Computed mean nearest-neighbour distance and density of elemental crystals

Below are 11 elemental crystals. Their mean nearest-neighbour distance and density come from calculations with WC, run in Quantum ESPRESSO.

| crystal | mean nearest-neighbour distance (Å) | density (g/cm³) |
|---|---|---|
| Co (bcc) | 2.40 | 9.194 |
| Tc (fcc) | 2.72 | 11.485 |
| Si (diamond) | 2.36 | 2.308 |
| C (Ia-3) | 1.46 | 3.592 |
| Tc (hcp) | 2.69 | 11.536 |
| Mo (bcc) | 2.72 | 10.341 |
| Si (R-3) | 2.37 | 2.601 |
| Sn (P6_3/mmc) | 2.82 | 5.673 |
| Be (hcp) | 2.21 | 1.891 |
| Sn (diamond) | 2.83 | 5.675 |
| Si (Ia-3) | 2.34 | 2.577 |

For the mean nearest-neighbour distance, the two ends of the range are Sn (diamond) and C. Sn (diamond) sits at the top with 2.83 Å, and C sits at the bottom with 1.46 Å. On the whole, a larger mean nearest-neighbour distance goes with a higher density in this table. A few crystals may not follow this. The tendency does not hold everywhere. Take Sn (diamond) and Tc (hcp). The mean nearest-neighbour distance of Sn (diamond) is 2.83 Å and that of Tc (hcp) is 2.69 Å, so Sn (diamond) has the larger mean nearest-neighbour distance. Even so, the density of Sn (diamond) is lower than that of Tc (hcp), 5.675 g/cm³ compared with 11.536 g/cm³. Co has a mean nearest-neighbour distance of 2.40 Å and Si (R-3) one of 2.37 Å, so the two are nearly equal in this respect. Their density tells a different story: 9.194 g/cm³ for Co, 2.601 g/cm³ for Si (R-3).